VASP calculations at the PBEsol level supplied the maximum zone-centre phonon frequency without LO shift, volume per atom and bulk modulus of the 11 crystals of space group I-4m2 collected here.

| crystal | max. phonon at Γ, no LO shift (cm⁻¹) | volume per atom (Å³) | bulk modulus (GPa) |
|---|---|---|---|
| Mg2ZnTe3 | 293 | 31.516 | 40 |
| Mg3Te2S | 312 | 29.270 | 42 |
| Hg3SeS2 | 257 | 26.654 | 57 |
| AlIn4As5 | 338 | 27.079 | 58 |
| Al5Sb2P3 | 425 | 23.682 | 71 |
| In3P2N | 416 | 21.667 | 82 |
| Ga2InB2P5 | 645 | 17.198 | 103 |
| AlB2As3 | 648 | 16.457 | 109 |
| HfCdAs2O8 | 874 | 12.166 | 160 |
| NbGaO4 | 667 | 12.165 | 179 |
| NbNiRuSi2 | 559 | 13.649 | 217 |

A larger volume per atom generally goes with a lower bulk modulus here, although individual crystals may not follow it. AlIn4As5 and Hg3SeS2 do not fit the pattern. The volume per atom of AlIn4As5, 27.079 Å³, is larger than that of Hg3SeS2, 26.654 Å³, but its bulk modulus is higher: 58 GPa versus 57 GPa. NbGaO4 has the smallest volume per atom in the set, 12.165 Å³, while that of Mg2ZnTe3 is the largest, at 31.516 Å³.

Whether every crystal here can actually be made is a question these calculations cannot answer, and some are known only on paper.